Computed mean nearest-neighbour distance and surface energy across films with (010) faces that contain oxygen

Table of mean nearest-neighbour distance and surface energy, calculated with MACE-MPA-0+D3(BJ) in MACE 0.3.16, covering 8 films with (010) faces that contain oxygen.

```
crystal       crystal structure    film  mean nearest-neighbour distance (Å)  surface energy (J/m²)
Ge2N2O(010)              Cmc2_1  11.6 Å                                1.786                   1.68
TiSnO4(010)                Cmmm  10.1 Å                                1.981                   1.20
TaNO(010)                P2_1/c   7.6 Å                                1.959                   3.12
Ca3MnO4(010)               C2/m   8.3 Å                                2.228                   1.75
NbVO5(010)                   Cm   3.7 Å                                1.773                   0.65
HfTiO4(010)            P2_12_12   7.6 Å                                1.924                   1.48
NbBiO4(010)                P2/c  11.5 Å                                1.991                   0.69
GeSnO4(010)                Cmmm  13.3 Å                                1.946                   1.36
```

Range of mean nearest-neighbour distance: from 1.773 Å for NbVO5(010) up to 2.228 Å for Ca3MnO4(010). Sorting by mean nearest-neighbour distance does not put the surface energy in any recognisable order.